### Crystals that contain lithium: band gap and effective hole mass

Consider 8 crystals that contain lithium. For each of them, band gap and effective hole mass were calculated with r2SCAN, using the unnamed plane-wave code, and the results are collected in the table. The crystal structures used here had previously been relaxed with PBEsol.

| crystal | band gap (eV) | hole mass (mₑ) |
|---|---|---|
| Li3Ag2F5 (Immm) | 1.35 | 2.323 |
| Li2NbSbO6 (R-3) | 3.38 | 2.125 |
| Li2FeCoO4 (C2/m) | 0.58 | 1.625 |
| Li7NbO6 (R3) | 4.28 | 1.249 |
| NaLiAg2Cl4 (Pmm2) | 2.64 | 1.226 |
| LiAsP3HO10 (C2) | 5.01 | 1.193 |
| Li4Cd2GeSnS8 (Pm) | 2.63 | 0.816 |
| Li2CdSnS4 (Pmn2_1) | 2.48 | 0.689 |

At the top of the range stands Li3Ag2F5, with an effective hole mass of 2.323 mₑ. At the bottom stands Li2CdSnS4, with 0.689 mₑ. Within this table, band gap and effective hole mass show no clear relation.